# Density, density of states near the Fermi level and Debye temperature of crystals of two elements

The following table gives the density, density of states near the Fermi level and Debye temperature for 10 crystals of two elements. The values are results of PBE calculations run in CP2K.

| crystal | density (g/cm³) | DOS within 0.2 eV of the Fermi level (states/eV per atom) | elastic Debye temperature (K) |
|---|---|---|---|
| ScN (rock salt) | 4.26 | 0.0 | 870.71 |
| ScH2 (fluorite) | 2.89 | 0.2 | 774.35 |
| VMn (CsCl type) | 7.36 | 0.4 | 577.43 |
| ScAs (rock salt) | 4.82 | 0.1 | 403.86 |
| ReGe2 (I4/mmm) | 11.95 | 0.5 | 358.07 |
| YAs (rock salt) | 5.48 | 0.1 | 349.12 |
| YZn (CsCl type) | 5.55 | 1.2 | 280.74 |
| Ta3W (P4/mmm) | 17.23 | 1.1 | 268.23 |
| TaNb3 (Fm-3m) | 10.42 | 1.4 | 248.27 |
| InPd (CsCl type) | 10.06 | 0.4 | 211.84 |

The data suggest an inverse link between Debye temperature and density, in the sense that a lower density is mostly found together with a higher Debye temperature. The trend does not hold for all pairs. The Debye temperature of VMn is higher than that of YAs (577.43 K against 349.12 K), but its density is higher (7.36 g/cm³ against 5.48 g/cm³). Taken as a group, the 3 crystals that contain scandium have a mean Debye temperature of 682.97 K, against 327.67 K for the rest of the table.